The table below lists the density and formation energy of 12 crystals that contain germanium, and every value in it was calculated with PET-OMat-S in UPET.

| crystal | structure | density (g/cm³) | formation energy (eV/atom) |
|---|---|---|---|
| Li2MgSiGe2 | R3m | 3.055 | -0.1471 |
| GeSn2N4 | R3m | 6.931 | 0.1716 |
| Ni4GeS8 | F-43m | 4.105 | -0.2326 |
| Ni8Si7Ge | Pm | 6.231 | -0.4489 |
| TaSiGe | Fdd2 | 9.992 | -0.3168 |
| GaGeBiTe4 | I-4m2 | 6.387 | -0.0232 |
| ZrSiGe4Sn2 | Pm | 4.784 | 0.1782 |
| HfSi3Ge2C2 | Amm2 | 5.367 | 0.1944 |
| Al2Co4Si3Ge | Cm | 5.815 | -0.4633 |
| GeSnPb14 | P-42m | 7.699 | 0.2740 |
| Ge3TeSeS | Imm2 | 5.153 | -0.1475 |
| Ge3C | P-6m2 | 5.271 | 0.5575 |

Knowing the formation energy of a crystal in this table does not tell us much about its density, since the two show no clear relation here.